# Crystals with the wurtzite structure compared by lattice parameter c, band gap, formation energy and density

This table holds lattice parameter c, band gap, formation energy and density for 8 crystals with the wurtzite structure. The values come from vdW-DF-C09 calculations run in SIESTA.

```
crystal   c (Å)  band gap (eV)  formation energy (eV/atom)  density (g/cm³)
BiSe     9.8372           0.00                     −0.0046             7.72
InSb     7.6209           0.00                     −0.0300             5.56
GaSb     7.1711           0.00                     −0.0991             5.42
CuO      5.3899           0.00                     −0.5340             5.95
GeS      5.5042           0.69                     −0.3292             3.49
SiC      5.0906           2.22                     −0.2523             3.15
AlN      5.0132           4.20                     −1.7220             3.21
BN       4.2236           5.20                     −1.6577             3.45
```

No crystal here exceeds the lattice parameter c of BiSe, which is 9.8372 Å, and none falls below that of BN, which is 4.2236 Å. In most pairs, the crystal with the higher formation energy also has the larger lattice parameter c. SiC and CuO go against this. The formation energy is −0.2523 eV/atom for SiC and −0.5340 eV/atom for CuO, while the lattice parameter c is 5.0906 Å for SiC and 5.3899 Å for CuO, so SiC has the smaller lattice parameter c despite its higher formation energy.